The table lists density and effective electron mass for 7 crystals that contain silicon. All values were obtained from AM05 calculations in VASP 6.6.1.

| crystal | density (g/cm³) | electron mass (mₑ) |
|---|---|---|
| Si2GeSnO8 (Pmmm) | 5.5 | 0.30 |
| In2SiGeO7 (Cm) | 5.3 | 0.30 |
| Be2SiSnN4 (Ama2) | 4.7 | 0.36 |
| SiSnC2 (P3m1) | 5.4 | 0.41 |
| Si3GeO8 (C2) | 2.6 | 0.67 |
| Si3N4 (P31c) | 3.2 | 0.69 |
| TiSiO4 (F-43m) | 1.9 | 3.71 |

In general, density falls as effective electron mass rises in this set. Compared with In2SiGeO7, SiSnC2 has a larger effective electron mass (0.41 mₑ versus 0.30 mₑ) and yet a higher density (5.4 g/cm³ versus 5.3 g/cm³). On average, density is 5.2 g/cm³ for the 3 crystals that contain tin and 3.2 g/cm³ for the rest.